Table of work function and density of states near the Fermi level for films with (100) faces

The table below lists 12 films with (100) faces with their work function and density of states near the Fermi level, all calculated with LDA in GPAW 26.7.0 with local orbitals. Before these calculations, the structures were relaxed with a different method, PBEsol.

```
crystal         crystal structure                     film  work function (eV)  DOS within 0.2 eV of the Fermi level (states/eV per atom)
NbS2(100)                  rutile                    6.0 Å                5.39                                                        0.6
PtSi(100)                    Pnma                    8.4 Å                5.22                                                        0.4
Ta2AsP(100)                  Imm2                    8.4 Å                4.97                                                        0.6
TiVSi2(100)                     –    7 Å, V at the surface                4.34                                                        0.9
TiSi(100)                       –   7 Å, Ti at the surface                4.13                                                        0.7
Ca3Y2Si5(100)                   –   11 Å, Y at the surface                3.93                                                        0.7
HfTiSi2(100)                    –   7 Å, Hf at the surface                3.91                                                        0.5
ZrTiSi2(100)                    –   7 Å, Zr at the surface                3.79                                                        0.5
CaSi(100)                       –  11 Å, Ca at the surface                3.64                                                        0.5
LiMnAs(100)                P4/nmm                    9.6 Å                3.59                                                        0.6
Sr2Ca3Si5(100)                  –  11 Å, Sr at the surface                3.34                                                        0.5
Ba2Ca3Si5(100)                  –  11 Å, Ba at the surface                2.90                                                        0.7
```

The largest work function in the table belongs to NbS2(100) (5.39 eV). The smallest work function belongs to Ba2Ca3Si5(100) (2.90 eV). We find no clear connection between the density of states near the Fermi level and the work function in these crystals. Averaged over the 4 crystals that contain calcium, the work function is 3.45 eV, compared with 4.42 eV for the remaining crystals.